For 13 crystals that contain scandium, we calculated the volume per atom, elastic constant C44 and maximum zone-centre phonon frequency without LO shift with PET-OMat-S in UPET, and the results are listed in the table.

```
crystal,structure,volume per atom (Å³),C44 (GPa),"max. phonon at Γ, no LO shift (cm⁻¹)"
Ba2ScAsC,P-6m2,30.4,4.57,267.3
ScNbPb4,I422,26.1,23.62,226.4
ScPb3B3,R3m,23.3,3.97,972.9
LuScGaAu,F-43m,20.8,36.72,165.9
ScTaP2Cl2,R-3m,18.9,22.12,322.4
Sc3SnN,Pm-3m,17.8,64.95,461.0
ScPd5,F-43m,16.7,58.31,322.8
ScTaV4,F-43m,15.8,2.01,275.0
Sc5Al2InN8,I-4m2,13.7,70.25,620.5
YSc3In3N7,I4mm,12.7,120.32,618.0
Sc2Ga2InN5,R-3m,11.1,85.18,631.6
ScAlFe2O6,R3,10.4,90.95,647.8
ScGaB2O6,R-3,9.6,77.45,1193.3
```

Here volume per atom and elastic constant C44 tend to go in opposite directions: where the volume per atom is larger, the elastic constant C44 is mostly lower. ScNbPb4 and ScTaV4 run against this: ScNbPb4 has the larger volume per atom (26.1 Å³ against 15.8 Å³), yet its elastic constant C44 is higher (23.62 GPa against 2.01 GPa). Not every crystal in this list is necessarily one that can be made. Calculations like these do not decide that, and some of the crystals exist only on paper.